### Calculated values of volumes per atom across crystals of the ReO3 type

For 12 crystals of the ReO3 type, we calculated the volumes per atom with PBEsol, using the unnamed code, and the results are collected in the table below. The mean atomic mass listed here is fixed by the formula and is therefore not an outcome of the calculations.

| crystal | volume per atom (Å³) | mean atomic mass (u) |
|---|---|---|
| ScF3 | 16.25 | 25 |
| CoCl3 | 23.71 | 41 |
| Cu3N | 13.33 | 51 |
| InCl3 | 31.78 | 55 |
| TaF3 | 16.96 | 59 |
| WS3 | 24.98 | 70 |
| MnBr3 | 36.06 | 74 |
| LaBr3 | 48.85 | 95 |
| WSe3 | 29.26 | 105 |
| In3Bi | 55.43 | 138 |
| LuI3 | 49.89 | 139 |
| WTe3 | 37.19 | 142 |

The volume per atom and the mean atomic mass largely move together, so a larger volume per atom mostly comes with a higher mean atomic mass. The trend does not hold for InCl3 and WS3. Although the volume per atom of InCl3, 31.78 Å³, is larger than that of WS3, 24.98 Å³, its mean atomic mass is lower, at 55 u against 70 u. The same kind of exception also appears for MnBr3 and WSe3, where the larger volume per atom belongs to MnBr3 (36.06 Å³ against 29.26 Å³) and yet the mean atomic mass of MnBr3 is lower, at 74 u compared with 105 u for WSe3. The volume per atom grows steadily along WS3 24.98 Å³, WSe3 29.26 Å³, WTe3 37.19 Å³, in which only one element changes, each time to the next member down its group.